For 14 crystals that contain tungsten I calculated the mean nearest-neighbour distance and density with r2SCAN+rVV10, running the calculations in VASP. The table lists the results. The column with the mean atomic mass comes from the formulas, not from the calculations.

```
crystal          mean nearest-neighbour distance (Å)  mean atomic mass (u)  density (g/cm³)
TaW3Te8 (Imm2)                                  2.73                   146             9.30
WSb2 (Pnnm)                                     2.76                   142            10.41
WMo (CsCl type)                                 2.73                   140            14.86
W2Te2SeS (P3m1)                                 2.57                   122             9.12
VWMo2Te8 (Pm)                                   2.72                   121             7.91
TiW (Cmmm)                                      2.73                   116            12.15
WSe3 (P4/nmm)                                   2.34                   105             5.22
WMoSe4 (P2_1/m)                                 2.54                    99             7.75
NbWSe4 (Cm)                                     2.55                    99             7.69
WMoC (Pca2_1)                                   2.10                    97            13.07
W2Si3Ge (Amm2)                                  2.60                    87            10.56
WSi2 (P6_222)                                   2.56                    80            10.01
W2MoSi6 (C222)                                  2.55                    70             8.79
NbWS4 (P-6m2)                                   2.44                    67             5.94
```

Of all the crystals here, WSb2 has the largest mean nearest-neighbour distance (2.76 Å) and WMoC the smallest mean nearest-neighbour distance (2.10 Å). On the whole, a larger mean nearest-neighbour distance goes with a higher mean atomic mass in this table. Against this tendency, the mean atomic mass of WSi2 (80 u) is lower than that of WSe3 (105 u), although WSi2 has a larger mean nearest-neighbour distance (2.56 Å against 2.34 Å). Although W2Te2SeS (2.57 Å) and W2MoSi6 (2.55 Å) are close in mean nearest-neighbour distance, their mean atomic mass differs clearly, with 122 u for W2Te2SeS against 70 u for W2MoSi6.